Calculations with MS2 in GPAW 26.7.0 supply the minimum direct gap and effective electron mass of 6 crystals that contain hafnium, and these values make up the table below. It should be mentioned that the crystal structures had been relaxed with PBEsol before these values were calculated.

<table>
<tr><th>crystal</th><th>minimum direct gap (eV)</th><th>electron mass (mₑ)</th></tr>
<tr><td>HfNiGe (half-Heusler)</td><td>1.26</td><td>0.6</td></tr>
<tr><td>HfSi2SnO8 (I-4m2)</td><td>3.42</td><td>0.4</td></tr>
<tr><td>ZrHfS4 (P4/nbm)</td><td>1.05</td><td>0.5</td></tr>
<tr><td>ZrHfO4 (Pban)</td><td>4.69</td><td>0.9</td></tr>
<tr><td>HfNiSi (half-Heusler)</td><td>1.21</td><td>0.6</td></tr>
<tr><td>HfGeO4 (P-4m2)</td><td>1.37</td><td>0.3</td></tr>
</table>

In this table, the effective electron mass and the minimum direct gap show no clear relation to each other. The minimum direct gap ranges from 1.05 eV for ZrHfS4 to 4.69 eV for ZrHfO4. The mean minimum direct gap is 3.16 eV among the 3 crystals that contain oxygen and 1.17 eV among the rest.